### Crystals that contain manganese: net spin moments per atom

Here we look at 8 crystals that contain manganese. Their net spin moments per atom were calculated with LDA in CP2K and are given in the table. The geometries were not relaxed in this step, but earlier with PBEsol. We list the mean atomic mass for reference. It is worked out from the formula, not from the calculations.

| crystal | mean atomic mass (u) | net moment per atom (μB) |
|---|---|---|
| MnSiN2 (Pna2_1) | 28 | 0.000 |
| MnFeSb2O6 (R3) | 45 | 0.713 |
| KMnAs (P4/nmm) | 56 | 0.000 |
| MnGa4 (Im-3m) | 67 | 0.108 |
| MnCdSeS (R3m) | 70 | 1.245 |
| Mn2TeSe (C222) | 79 | 0.000 |
| MnTe (Cmcm) | 91 | 0.000 |
| MnCd2Te2Se (Imm2) | 102 | 0.833 |

We see no clear link between the mean atomic mass and the net spin moment per atom among these crystals. Averaged over the 3 crystals that contain selenium, the net spin moment per atom is 0.693 μB. For the rest it is 0.164 μB.